Crystals of four elements: computed density and formation energy

Calculations with SCAN+rVV10, carried out in VASP, give the density and formation energy of the 10 crystals of four elements listed below. The mean atomic mass follows from the chemical formula alone and is not a result of the calculations. Whether all of these crystals can actually be made is not shown by calculations of this kind, and some of them exist only on paper.

| crystal | mean atomic mass (u) | density (g/cm³) | formation energy (eV/atom) |
|---|---|---|---|
| InAu2BSe4 (I-4) | 104.4 | 7.7 | -0.127 |
| CuAu2PS4 (I-4) | 77.1 | 6.7 | -0.143 |
| TaFePb2O6 (Pmm2) | 74.7 | 9.5 | -2.054 |
| AlTlPN (Pmc2_1) | 69.1 | 6.4 | -0.291 |
| Ag4WMoO8 (F-43m) | 59.9 | 7.0 | -1.366 |
| ZrTiSe3S3 (Pm) | 59.0 | 4.6 | -1.199 |
| Hf2FeNiO6 (R3) | 56.8 | 8.4 | -2.818 |
| SrMnWO6 (P312) | 46.9 | 5.9 | -2.617 |
| Ca2MgAsN (P4/mmm) | 38.7 | 3.4 | -1.177 |
| Mg2SiGeO6 (C2/m) | 24.5 | 4.8 | -2.640 |

Among these crystals, the highest formation energy belongs to InAu2BSe4 (-0.127 eV/atom) and the lowest formation energy to Hf2FeNiO6 (-2.818 eV/atom). Where the formation energy is higher, the mean atomic mass is mostly higher too.

For Ca2MgAsN and TaFePb2O6 the tendency does not hold. With -1.177 eV/atom, the formation energy of Ca2MgAsN is higher than the -2.054 eV/atom of TaFePb2O6, yet its mean atomic mass, 38.7 u, is lower than 74.7 u. A mean formation energy of -2.299 eV/atom is found for the 5 crystals that contain oxygen, compared with -0.587 eV/atom for the others.